# Formation energy, band gap and lattice parameter a across a set of crystals with the spinel structure that contain oxygen

In this section we turn to 8 crystals with the spinel structure that contain oxygen, whose formation energy, band gap and lattice parameter a were calculated with PW91 using VASP and are set out in the table below.

```
crystal,formation energy (eV/atom),band gap (eV),a (Å)
Zn2SnO4,-1.4788,0.4,8.7609
MnCr2O4,-1.8469,0.5,8.5044
VCr2O4,-1.8739,0.0,8.4622
MgIn2O4,-1.9641,1.9,9.0452
MgGa2O4,-2.2141,3.1,8.4497
Mg2SnO4,-2.3475,1.9,8.6594
MgAl2O4,-3.1026,5.2,8.1597
MgSc2O4,-3.3877,3.8,8.8075
```

The lattice parameter a and the band gap of these crystals do not appear to be related in any clear way. VCr2O4 and MgGa2O4 have nearly the same lattice parameter a, 8.4622 Å and 8.4497 Å, but their band gaps differ clearly, at 0.0 eV and 3.1 eV. It is well established that PW91 tends to give band gaps smaller than those found by measurement.